**Films that contain germanium: electron affinity, minimum direct gap and ionisation energy**

For 10 films that contain germanium, I calculated electron affinity, minimum direct gap and ionisation energy with r2SCAN in VASP 6.6.1, and the table collects them.

<table>
<tr><th>crystal</th><th>crystal structure</th><th>film</th><th>electron affinity (eV)</th><th>minimum direct gap (eV)</th><th>ionisation energy (eV)</th></tr>
<tr><td>ZrGeO4(010)</td><td>P2_1/c</td><td>7.0 Å</td><td>4.38</td><td>3.366</td><td>7.7</td></tr>
<tr><td>Al4GeO8(001)</td><td>C2/m</td><td>7.6 Å</td><td>4.33</td><td>2.543</td><td>6.9</td></tr>
<tr><td>AlGeP(11-20)</td><td>P3m1</td><td>3.9 Å</td><td>4.16</td><td>1.351</td><td>5.5</td></tr>
<tr><td>MgGeN2(11-20)</td><td>R3m</td><td>6.4 Å</td><td>3.92</td><td>1.309</td><td>5.2</td></tr>
<tr><td>SiGeSn(11-20)</td><td>P3m1</td><td>4.2 Å, H-capped</td><td>2.93</td><td>2.218</td><td>5.1</td></tr>
<tr><td>SiGe2(101)</td><td>I4_1/amd</td><td>3.9 Å, H-capped</td><td>2.81</td><td>2.419</td><td>5.1</td></tr>
<tr><td>Ge2TeSe(010)</td><td>Cm</td><td>12.1 Å</td><td>4.15</td><td>1.003</td><td>5.0</td></tr>
<tr><td>Cu2GeSe3(010)</td><td>Cc</td><td>11.9 Å</td><td>4.60</td><td>0.311</td><td>4.9</td></tr>
<tr><td>Ge3Sn2Te4Se(11-20)</td><td>R3m</td><td>8.5 Å</td><td>4.03</td><td>1.005</td><td>4.8</td></tr>
<tr><td>SiGe(10-10)</td><td>wurtzite</td><td>13.5 Å, H-capped</td><td>3.52</td><td>0.928</td><td>4.4</td></tr>
</table>

Mostly, the crystals with a larger minimum direct gap also show a higher ionisation energy. Not every crystal follows the trend. For SiGe2(101) the minimum direct gap is 2.419 eV, larger than the 1.351 eV of AlGeP(11-20), and still its ionisation energy (5.1 eV) is lower than that of AlGeP(11-20) (5.5 eV). Averaged over the 3 crystals that contain selenium, the minimum direct gap is 0.773 eV, compared with 2.019 eV for the rest.